## Calculated density, volume per atom and bulk modulus of crystals of two elements

Here we look at 13 crystals of two elements. Their density, volume per atom and bulk modulus, as listed below, are results of calculations with PBEsol, performed in the unnamed code. Only the mean atomic mass is not a calculated quantity here, as it follows from the formula.

```
crystal              density (g/cm³)  mean atomic mass (u)  volume per atom (Å³)  bulk modulus (GPa)
Si3N4 (P31c)                   3.163                  20.0                 10.52               227.2
ZrAl3 (Cu3Au type)             4.238                  43.0                 16.86               109.3
SiGe (rock salt)               4.824                  50.4                 17.33                91.8
V7Cu (Im-3m)                   6.871                  52.5                 12.69               196.1
AlRu (CsCl type)               8.073                  64.0                 13.17               220.2
ZrZn2 (cubic Laves)            7.648                  74.0                 16.07               117.8
PdSe (P4_2/m)                  7.905                  92.7                 19.47               111.4
InAs (zinc blende)             5.587                  94.9                 28.20                55.7
NbRu (P4/mmm)                 10.406                  97.0                 15.48               255.1
NiSn2 (P-3m1)                  8.267                  98.7                 19.83                77.6
AgMo3 (Cmmm)                  10.506                  98.9                 15.64               222.6
Nb3Sb (Pm-3n)                  9.261                 100.1                 17.95               187.4
Ag3Au2 (R-3m)                 14.210                 143.5                 16.77               141.3
```

Among these crystals, the bulk modulus is highest for NbRu and lowest for InAs, with values of 255.1 GPa and 55.7 GPa respectively. There is a general tendency for the bulk modulus to be lower where the volume per atom is larger. The trend does not hold for PdSe and SiGe. Although the volume per atom of PdSe is larger (19.47 Å³ compared with 17.33 Å³), its bulk modulus of 111.4 GPa is higher than the 91.8 GPa of SiGe.